## Calculation record: mean nearest-neighbour distance and ionisation energy of films that contain oxygen

The following table holds the mean nearest-neighbour distance and ionisation energy of 7 films that contain oxygen. The values come from calculations in Quantum ESPRESSO with PBEsol.

```json
[
  {"crystal": "PdAs2O6(11-20)", "crystal structure": "P-31m", "film": "7.4 Å", "mean nearest-neighbour distance (Å)": 1.84, "ionisation energy (eV)": 6.53},
  {"crystal": "LiIO3(10-10)", "crystal structure": "P6_3", "film": "4.7 Å", "mean nearest-neighbour distance (Å)": 1.85, "ionisation energy (eV)": 6.28},
  {"crystal": "LiTaO3(11-20)", "crystal structure": "R3c", "film": "5.1 Å", "mean nearest-neighbour distance (Å)": 1.86, "ionisation energy (eV)": 6.35},
  {"crystal": "TiO2(001)", "crystal structure": "rutile", "film": "7.4 Å", "mean nearest-neighbour distance (Å)": 1.86, "ionisation energy (eV)": 5.70},
  {"crystal": "Sc2O3(11-20)", "crystal structure": "R3m", "film": "8.5 Å", "mean nearest-neighbour distance (Å)": 1.98, "ionisation energy (eV)": 5.24},
  {"crystal": "ZrO2(010)", "crystal structure": "P2_1/c", "film": "7.8 Å", "mean nearest-neighbour distance (Å)": 2.02, "ionisation energy (eV)": 3.68},
  {"crystal": "RbAuO(110)", "crystal structure": "I4/mmm", "film": "7.0 Å", "mean nearest-neighbour distance (Å)": 2.26, "ionisation energy (eV)": 3.29}
]
```

In the table, the ionisation energy of PdAs2O6(11-20) (6.53 eV) is the highest, and that of RbAuO(110) (3.29 eV) the lowest. Across the table, the mean nearest-neighbour distance mostly decreases as the ionisation energy increases. LiTaO3(11-20) and LiIO3(10-10) depart from this tendency. The ionisation energy of LiTaO3(11-20) is higher (6.35 eV against 6.28 eV), but its mean nearest-neighbour distance is larger (1.86 Å against 1.85 Å).